# Crystals of two elements, bulk moduli

Here are 8 crystals of two elements. Their bulk moduli were calculated with rVV10 in the unnamed code. The mean atomic mass column is taken from the formula, not calculated.

| crystal | mean atomic mass (u) | bulk modulus (GPa) |
|---|---|---|
| VN (rock salt) | 32.5 | 300 |
| MoPt2 (Immm) | 162.0 | 255 |
| CoSi2 (fluorite) | 38.4 | 170 |
| PtAl2 (fluorite) | 83.0 | 122 |
| AuZn (CsCl type) | 131.2 | 111 |
| PdIn (CsCl type) | 110.6 | 103 |
| AuAl2 (fluorite) | 83.6 | 97 |
| Li2O (antifluorite) | 10.0 | 82 |

Here the mean atomic mass and the bulk modulus look unrelated. VN tops the table in bulk modulus with 300 GPa, while Li2O sits at the bottom with 82 GPa.